Here we report calculated net spin moment per atom and density of states near the Fermi level for 6 films with (11-20) faces that contain copper. All values come from PBE calculations run in GPAW 26.7.0. Structural relaxation was carried out separately, with PBEsol, ahead of these calculations.

| crystal | crystal structure | film | net moment per atom (μB) | DOS within 0.2 eV of the Fermi level (states/eV per atom) |
|---|---|---|---|---|
| Co2Cu3Ru(11-20) | – | 7 Å, Ru at the surface | 0.82 | 1.0 |
| CoCu(11-20) | R-3m | 8.6 Å | 0.81 | 1.0 |
| CoCuPt(11-20) | P3m1 | 6.6 Å | 0.73 | 1.0 |
| Al2CoCu3(11-20) | R-3m | 5.8 Å | 0.18 | 0.7 |
| CoCu2(11-20) | CdI2 type | 3.7 Å | 0.62 | 0.8 |
| Co3CuPd2(11-20) | – | 8 Å, Cu at the surface | 0.99 | 1.0 |

At the top end of the net spin moment per atom values sits Co3CuPd2(11-20) with 0.99 μB. At the bottom end is Al2CoCu3(11-20) with 0.18 μB. Broadly, where the density of states near the Fermi level is higher, the net spin moment per atom is larger too.